Density of states near the Fermi level and maximum atomic spin moment of films with (001) faces

The density of states near the Fermi level and maximum atomic spin moment of 11 films with (001) faces were calculated with PBE in VASP 6.6.1, and the results are collected in the following table.

```
crystal          crystal structure                     film  DOS within 0.2 eV of the Fermi level (states/eV per atom)  max. spin moment of an atom (μB)
MnS(001)                 rock salt                   10.2 Å                                                      0.406                             4.246
Fe2TeO6(001)              P4_2/mnm                    4.5 Å                                                      0.342                             3.231
MnCr2Te6(001)                    –   8 Å, Cr at the surface                                                      0.537                             3.106
FeCo(001)                     Imma                   16.1 Å                                                      0.767                             2.863
MnSi(001)                    P2_13                    6.8 Å                                                      0.599                             2.807
Fe3Ni2(001)                   C2/m                   16.5 Å                                                      0.909                             2.744
Fe2Ni3(001)                   Immm                   12.7 Å                                                      0.984                             2.733
CoRh2(001)                       –  12 Å, Co at the surface                                                      1.448                             1.995
AlCo2Ni2Pt(001)                  –  13 Å, Al at the surface                                                      1.146                             1.734
LaCe2Te3(001)                    –  10 Å, Ce at the surface                                                      2.934                             1.122
Ni3Pt(001)                    C2/c                    3.7 Å                                                      1.635                             0.823
```

The density of states near the Fermi level is highest for LaCe2Te3(001), at 2.934 states/eV per atom, and lowest for Fe2TeO6(001), at 0.342 states/eV per atom. If we order the crystals by maximum atomic spin moment, the density of states near the Fermi level mostly decreases along the list, so a larger maximum atomic spin moment tends to come with a lower density of states near the Fermi level. One exception is MnS(001) compared with Fe2TeO6(001). Its maximum atomic spin moment of 4.246 μB exceeds the 3.231 μB of Fe2TeO6(001), while its density of states near the Fermi level of 0.406 states/eV per atom is higher than the 0.342 states/eV per atom of Fe2TeO6(001).